# Crystals of two elements: computed volume per atom and density

The table summarizes the volume per atom and density computed for 6 crystals of two elements, using the LDA method as implemented in the unnamed plane-wave code. Unlike the other quantities, the mean atomic mass is fixed by the chemical formula and requires no calculation.

```
crystal    structure  volume per atom (Å³)  mean atomic mass (u)  density (g/cm³)
ZnO         wurtzite                  11.3                    41             5.97
BaSr            Cmmm                  50.7                   112             3.68
RuB2            Pmmn                   8.7                    41             7.82
GaSb     zinc blende                  27.7                    96             5.75
Ti2Ag         I4/mmm                  16.0                    68             7.04
AgB2          P6/mmm                  10.0                    43             7.16
```

Among the crystals listed, RuB2 exhibits the highest density, at 7.82 g/cm³, while BaSr exhibits the lowest, at 3.68 g/cm³. Crystals with a higher density tend to show a smaller volume per atom.

This tendency is not followed by Ti2Ag and ZnO. Although the density of Ti2Ag is higher (7.04 g/cm³ against 5.97 g/cm³), its volume per atom of 16.0 Å³ is larger than the 11.3 Å³ of ZnO. Ti2Ag is found to be denser than ZnO, although its volume per atom is larger. This is explained by the heavier atoms of Ti2Ag, with a mean atomic mass of 68 u against 41 u.